Computed values of density, c-axis lattice thermal conductivity at 300 K, mean nearest-neighbour distance and effective electron mass across crystals that contain antimony

This section reports calculated density, c-axis lattice thermal conductivity at 300 K, mean nearest-neighbour distance and effective electron mass for 15 crystals that contain antimony. All values were obtained with r2SCAN as implemented in VASP.

```
crystal      structure  density (g/cm³)  c-axis lattice thermal conductivity at 300 K (W/(m K))  mean nearest-neighbour distance (Å)  electron mass (mₑ)
Al2GaSbAs2        P3m1              4.4                                                      23                                 2.49                0.08
AlGa2Sb2P         P3m1              4.7                                                      19                                 2.51                0.17
Al3Ga3Sb5As       P3m1              4.8                                                      16                                 2.61                0.15
In3SbP2          I-4m2              5.1                                                      11                                 2.62                0.03
GaAlSb2            R3m              4.8                                                      41                                 2.66                0.05
AlGaIn2Sb4       P-4m2              5.3                                                      12                                 2.72                0.03
LiCdSb          P6_3mc              5.4                                                       2                                 2.88                0.05
NaLi2LaSb2       P-3m1              4.7                                                       3                                 2.93                0.41
K2Mg2SbP          P4mm              2.7                                                       1                                 2.99                0.25
Rb2Mg2SbP         P4mm              3.4                                                       1                                 3.04                0.21
Cs2Mg2SbP         P4mm              3.9                                                       1                                 3.08                0.38
CsZnSb           P-6m2              4.8                                                       1                                 3.10                0.07
KMgSb           P4/nmm              3.2                                                       2                                 3.16                0.29
RbMgSb          P4/nmm              3.7                                                       1                                 3.20                0.29
CsMgSb          P4/nmm              4.2                                                       1                                 3.24                0.31
```

Across the table, the mean nearest-neighbour distance tends to decrease as the c-axis lattice thermal conductivity at 300 K increases, though not in every case. One departure from the trend concerns KMgSb and K2Mg2SbP. With a c-axis lattice thermal conductivity at 300 K of 2 W/(m K), KMgSb lies above K2Mg2SbP at 1 W/(m K), but its mean nearest-neighbour distance, 3.16 Å, is larger than that of K2Mg2SbP, 2.99 Å. Dividing the table into the 5 crystals that contain gallium and the remainder gives mean c-axis lattice thermal conductivities at 300 K of 22 W/(m K) and 2 W/(m K), respectively.